**Computed values of density and volume per atom in crystals of space group Pmmm**

Each row of the table is one of 11 crystals of space group Pmmm. The columns hold density and volume per atom. These were obtained from calculations with PBEsol in VASP 6.6.1.

| crystal | density (g/cm³) | volume per atom (Å³) |
|---|---|---|
| GeSnTe2 | 6.489 | 28.57 |
| Ti2TaNbCu2Ru2 | 9.906 | 14.64 |
| In4SeSO4 | 6.064 | 17.37 |
| W3GeO8 | 9.680 | 10.75 |
| HfCoSi2 | 8.939 | 13.63 |
| Mn2Ni4AuPd | 10.899 | 12.34 |
| Cs2Pb2Br3Cl3 | 4.481 | 38.03 |
| MnFe2Ni5 | 8.814 | 10.84 |
| SrCaZrPtO6 | 6.497 | 13.03 |
| LiYZnP2 | 4.591 | 16.14 |
| Pb4TeSeS2 | 8.022 | 28.45 |

The data show an inverse tendency. A higher density generally comes with a smaller volume per atom. Ti2TaNbCu2Ru2 and MnFe2Ni5 are an example of an exception. Although the density of Ti2TaNbCu2Ru2 is higher, at 9.906 g/cm³ against 8.814 g/cm³, its volume per atom is larger, at 14.64 Å³ against 10.84 Å³. Although the atoms of Ti2TaNbCu2Ru2 take up more room than those of MnFe2Ni5, Ti2TaNbCu2Ru2 has the higher density. This follows from its heavier atoms, with a mean atomic mass of 87 u against 58 u. GeSnTe2 and SrCaZrPtO6 stand close together in density, at 6.489 g/cm³ and 6.497 g/cm³. In volume per atom they are clearly apart, at 28.57 Å³ and 13.03 Å³. For Cs2Pb2Br3Cl3, the volume per atom is 38.03 Å³. No other crystal in the table reaches this value. At the other end, W3GeO8 has the smallest volume per atom, 10.75 Å³.